For 7 crystals that contain thallium, effective hole mass and band gap were computed with WC, using GPAW, and are collected below. No relaxation was part of these runs. The structures had already been relaxed with PBE. The column for mean atomic mass is fixed by each formula and was not calculated.

```
crystal       structure  hole mass (mₑ)  mean atomic mass (u)  band gap (eV)
TiTl2CdTe4        I-42m             0.6                   135          0.932
NbTl3Se4          I-43m             0.7                   128          2.064
VTl3Se4           I-43m             1.0                   122          1.522
TaNbTl6Se4S4       Cmm2             0.6                   122          1.864
Tl3SbS4           I-43m             0.7                   108          1.321
InTl2SbS4         I-42m             0.6                    97          0.823
In2TlSbS4         I-42m             0.5                    86          0.611
```

On the whole, band gap and effective hole mass rise together. Where the band gap is larger, the effective hole mass is mostly larger too. Compared with Tl3SbS4, TaNbTl6Se4S4 has a larger band gap, 1.864 eV against 1.321 eV, and nevertheless a smaller effective hole mass, 0.6 mₑ against 0.7 mₑ.

Band gaps calculated with WC are usually smaller than measured ones.